Worked example with crystals of space group R3m that contain tellurium and their minimum optical phonon frequency, formation energy and maximum zone-centre phonon frequency without LO shift

For this exercise we took 10 crystals of space group R3m that contain tellurium and calculated their minimum optical phonon frequency, formation energy and maximum zone-centre phonon frequency without LO shift with PBE, using CP2K. The results are in the table.

| crystal | min. optical phonon at Γ (cm⁻¹) | formation energy (eV/atom) | max. phonon at Γ, no LO shift (cm⁻¹) |
|---|---|---|---|
| ZnCdTeSe | 38.44 | −0.635 | 210.15 |
| LiSnTeSe | 75.05 | −0.602 | 242.40 |
| LiInTe2 | 31.29 | −0.572 | 342.56 |
| CdPbTeSe | 36.49 | −0.477 | 124.96 |
| ZnPbTeSe | −31.13 | −0.459 | 190.42 |
| CdPbTeS | 46.89 | −0.408 | 166.37 |
| CdHgTeSe | 25.48 | −0.369 | 150.18 |
| CdSnTeS | 57.55 | −0.344 | 161.98 |
| HgPbTeSe | 16.31 | −0.245 | 137.42 |
| GeTe | 94.62 | −0.114 | 142.75 |

The highest formation energy in the table belonged to GeTe, with −0.114 eV/atom, and the lowest to ZnCdTeSe, with −0.635 eV/atom. When we sorted the crystals by formation energy, the maximum zone-centre phonon frequency without LO shift mostly went the other way: where the formation energy was higher, the maximum zone-centre phonon frequency without LO shift was usually lower. The trend did not hold for every pair. CdSnTeS had the higher formation energy (−0.344 eV/atom against −0.477 eV/atom), yet its maximum zone-centre phonon frequency without LO shift (161.98 cm⁻¹) was higher than that of CdPbTeSe (124.96 cm⁻¹). We listed imaginary frequencies as negative numbers in this table. Wherever one appeared, the structure was not stable in the form we had computed.